We look at 15 crystals of two elements. Their volume per atom, density and formation energy were calculated with PET-MAD-S 1.6. The code was UPET 0.3.1. Mean atomic mass comes from the formula alone. No calculation is needed.

| crystal | structure | volume per atom (Å³) | density (g/cm³) | mean atomic mass (u) | formation energy (eV/atom) |
|---|---|---|---|---|---|
| SnC3 | P-4m2 | 10.204 | 6.30 | 38.7 | 1.44 |
| GaBi | R-3m | 26.582 | 8.71 | 139.4 | 0.29 |
| Ti3Cu | Pm-3n | 15.363 | 5.60 | 51.8 | -0.02 |
| CuAu3 | Cu3Au type | 16.258 | 16.71 | 163.6 | -0.01 |
| IrRe3 | I4/mmm | 14.514 | 21.48 | 187.7 | -0.04 |
| K2S3 | Cmc2_1 | 27.240 | 2.13 | 34.9 | -1.00 |
| AlCu3 | Pmmn | 12.030 | 7.51 | 54.4 | -0.21 |
| HfSn2 | P6_222 | 22.179 | 10.38 | 138.6 | -0.27 |
| Al7In | R-3m | 17.224 | 3.66 | 38.0 | 0.07 |
| Al2Os | Pnma | 14.004 | 9.65 | 81.4 | -0.54 |
| V2F | Fmmm | 12.074 | 5.54 | 40.3 | -1.16 |
| Si7Sn3 | R3m | 24.288 | 3.78 | 55.3 | 0.16 |
| PbBi | WC type | 31.678 | 10.91 | 208.1 | 0.11 |
| GaIr | R-3m | 14.274 | 15.24 | 131.0 | -0.40 |
| TcN | Pm-3m | 10.959 | 8.48 | 55.5 | -0.13 |

There is no clear link between formation energy and volume per atom in these data. Split the table in two. The 3 crystals that contain tin have a mean formation energy of 0.44 eV/atom. The rest have a mean of -0.25 eV/atom.